For 6 crystals of space group R-3, the mean nearest-neighbour distance, Debye temperature, Poisson's ratio and Young's modulus were calculated in UPET at the PET-OMat-S level and are listed in the table.

```
crystal	mean nearest-neighbour distance (Å)	elastic Debye temperature (K)	Poisson's ratio	Young's modulus (GPa)
Si	2.3693	581	0.211	133.8
Mg3FeS8	2.2421	494	0.256	115.2
Zr3Hf3AlSn	2.8391	263	0.303	116.0
TlMo6Te8	2.7546	191	0.257	56.5
PdPt3Bi8	2.8131	132	0.386	46.5
La3Ni2	2.8542	113	0.425	19.3
```

The Poisson's ratio mostly follows the mean nearest-neighbour distance. A crystal whose mean nearest-neighbour distance is larger usually also has a higher Poisson's ratio. An exception appears with Si, whose mean nearest-neighbour distance of 2.3693 Å exceeds that of Mg3FeS8 (2.2421 Å). Its Poisson's ratio, 0.211, is nevertheless lower than that of Mg3FeS8, 0.256. The largest mean nearest-neighbour distance in the table belongs to La3Ni2 (2.8542 Å), the smallest to Mg3FeS8 (2.2421 Å).